## Calculated electron affinity, net spin moment per atom and mean nearest-neighbour distance of sheets that contain cobalt

The table below lists the electron affinity, net spin moment per atom and mean nearest-neighbour distance of 6 sheets that contain cobalt, calculated with rev-vdW-DF2 in VASP.

```
crystal                    form  electron affinity (eV)  net moment per atom (μB)  mean nearest-neighbour distance (Å)
FeCoP2S6           single layer                     5.2                     0.500                                2.111
CoAs2PCl2              2 layers                     5.0                     0.167                                2.231
CrCoS2Br2              2 layers                     5.8                     0.501                                2.347
CoCl2              single layer                     6.3                     1.000                                2.415
CdCoCl4            single layer                     6.3                     0.500                                2.479
CoBr2      parallel, Br over Br                     6.0                     1.000                                2.566
```

At 2.566 Å, the mean nearest-neighbour distance of CoBr2 is the largest in the table, while FeCoP2S6 has the smallest, 2.111 Å. Crystals with a larger mean nearest-neighbour distance mostly have a larger electron affinity as well. One case against the tendency: CoBr2, with a larger mean nearest-neighbour distance than CoCl2 (2.566 Å against 2.415 Å), has an electron affinity of 6.0 eV, which is smaller than the 6.3 eV of CoCl2.